Calculated Fermi velocity and formation energy across crystals that contain tantalum

Below are 10 crystals that contain tantalum. For each one the table gives the Fermi velocity and formation energy, as calculated with PBEsol in VASP 6.6.1.

```json
[
  {"crystal": "Hf3Ta (Pmm2)", "mean Fermi velocity (×10⁵ m/s)": 3.130, "formation energy (eV/atom)": 0.13},
  {"crystal": "TaAlCuPt (F-43m)", "mean Fermi velocity (×10⁵ m/s)": 4.682, "formation energy (eV/atom)": -0.41},
  {"crystal": "TaSi2 (fluorite)", "mean Fermi velocity (×10⁵ m/s)": 5.520, "formation energy (eV/atom)": 0.40},
  {"crystal": "ZrTa (CsCl type)", "mean Fermi velocity (×10⁵ m/s)": 4.362, "formation energy (eV/atom)": 0.20},
  {"crystal": "Ta2HgMo (Heusler)", "mean Fermi velocity (×10⁵ m/s)": 2.816, "formation energy (eV/atom)": 0.28},
  {"crystal": "TaRhWMo (F-43m)", "mean Fermi velocity (×10⁵ m/s)": 3.157, "formation energy (eV/atom)": -0.04},
  {"crystal": "Ta2CuRu (I4/mmm)", "mean Fermi velocity (×10⁵ m/s)": 4.740, "formation energy (eV/atom)": -0.06},
  {"crystal": "TiTaRe2 (Pmmm)", "mean Fermi velocity (×10⁵ m/s)": 6.138, "formation energy (eV/atom)": -0.28},
  {"crystal": "TiTaN2 (P-6m2)", "mean Fermi velocity (×10⁵ m/s)": 2.575, "formation energy (eV/atom)": -1.49},
  {"crystal": "TaNiGe2 (I4/mmm)", "mean Fermi velocity (×10⁵ m/s)": 2.812, "formation energy (eV/atom)": 0.00}
]
```

At the top end of the Fermi velocity range sits TiTaRe2 with 6.138 ×10⁵ m/s, and at the bottom end sits TiTaN2 with 2.575 ×10⁵ m/s. There is no obvious link between formation energy and Fermi velocity among these crystals.